Computed Debye temperature and mean nearest-neighbour distance for crystals of space group P-31m

The values in this table come from MACE-MPA-0 calculations in MACE and cover the Debye temperature and mean nearest-neighbour distance of 9 crystals of space group P-31m.

| crystal | elastic Debye temperature (K) | mean nearest-neighbour distance (Å) |
|---|---|---|
| PbAs2O6 | 405.06 | 1.954 |
| Zr10SiSb6As | 371.50 | 2.841 |
| HgAs2O6 | 350.34 | 1.930 |
| La10Sn6ICl | 208.02 | 3.265 |
| SnSb2O6 | 342.47 | 2.084 |
| Fe7Ni2 | 287.01 | 2.526 |
| MgNi5Te6 | 230.26 | 2.688 |
| ScGaCu2O4 | 438.32 | 1.913 |
| ScGa2In3Cu6O12 | 387.10 | 1.927 |

In general, the Debye temperature falls as the mean nearest-neighbour distance rises, although not in every case. Zr10SiSb6As departs from this tendency: its mean nearest-neighbour distance is larger than that of SnSb2O6 (2.841 Å against 2.084 Å), yet its Debye temperature is higher (371.50 K against 342.47 K). Among the 5 crystals that contain oxygen, the mean Debye temperature is 384.66 K, against 274.20 K for all other entries.